**Calculated minimum optical phonon frequency, shear modulus and bulk modulus for crystals of space group R-3m**

This memo reports minimum optical phonon frequency, shear modulus and bulk modulus for 6 crystals of space group R-3m. All values come from PBE calculations in VASP 6.6.1.

| crystal | min. optical phonon at Γ (cm⁻¹) | shear modulus (GPa) | bulk modulus (GPa) |
|---|---|---|---|
| Si5PbN8 | 121 | 179.5 | 229.41 |
| Y3In2N5 | 66 | 82.3 | 157.06 |
| NaLi6BiO6 | −93 | 26.3 | 81.97 |
| Zr3PtS8 | −106 | 22.4 | 37.96 |
| LuTlTe2 | 38 | 19.5 | 31.77 |
| CuAg3O2 | 50 | 3.0 | 74.36 |

Si5PbN8 tops the table in minimum optical phonon frequency with 121 cm⁻¹. Zr3PtS8 sits at the bottom with −106 cm⁻¹. Crystals with a higher minimum optical phonon frequency mostly have a higher bulk modulus as well. LuTlTe2 and NaLi6BiO6 go the other way. LuTlTe2 has the higher minimum optical phonon frequency, 38 cm⁻¹ against −93 cm⁻¹, and still its bulk modulus is lower, 31.77 GPa against 81.97 GPa. Negative numbers in the frequency column mark imaginary phonon modes, and an imaginary mode indicates that this form of the structure is not stable.